Calculated basal-plane lattice thermal conductivity at 300 K and formation energy of crystals of space group P3m1 that contain tellurium

For 12 crystals of space group P3m1 that contain tellurium, we calculated basal-plane lattice thermal conductivity at 300 K and formation energy with r2SCAN in the unnamed code. The results are in the table. The mean atomic mass is not a calculated result. It follows from the formula.

| crystal | basal-plane lattice thermal conductivity at 300 K (W/(m K)) | mean atomic mass (u) | formation energy (eV/atom) |
|---|---|---|---|
| Zn3Te2S | 7.2 | 80.6 | -0.64 |
| Cd3TeS2 | 4.8 | 88.2 | -0.69 |
| MgZn2Te3 | 11.3 | 89.6 | -0.71 |
| MgZn3Te4 | 11.8 | 91.4 | -0.67 |
| Cd4Te2SeS | 3.7 | 102.0 | -0.65 |
| BeCd5Te4Se2 | 3.4 | 103.3 | -0.56 |
| MgCd2Te3 | 5.9 | 105.3 | -0.73 |
| ZnCdTe2 | 4.4 | 108.2 | -0.54 |
| ZnCd3Te4 | 4.1 | 114.1 | -0.55 |
| Cd3HgTe2Se2 | 1.5 | 118.9 | -0.55 |
| HgZnTe2 | 2.0 | 130.3 | -0.35 |
| Cd2Hg2Te3Se | 0.9 | 136.0 | -0.38 |

- Crystals with a higher basal-plane lattice thermal conductivity at 300 K mostly have a lower mean atomic mass.
- Compare MgZn3Te4 and Zn3Te2S. MgZn3Te4 has a higher basal-plane lattice thermal conductivity at 300 K (11.8 W/(m K), against 7.2 W/(m K) for Zn3Te2S), but a higher mean atomic mass (91.4 u, against 80.6 u).
- The highest basal-plane lattice thermal conductivity at 300 K is found for MgZn3Te4 (11.8 W/(m K)), the lowest basal-plane lattice thermal conductivity at 300 K for Cd2Hg2Te3Se (0.9 W/(m K)).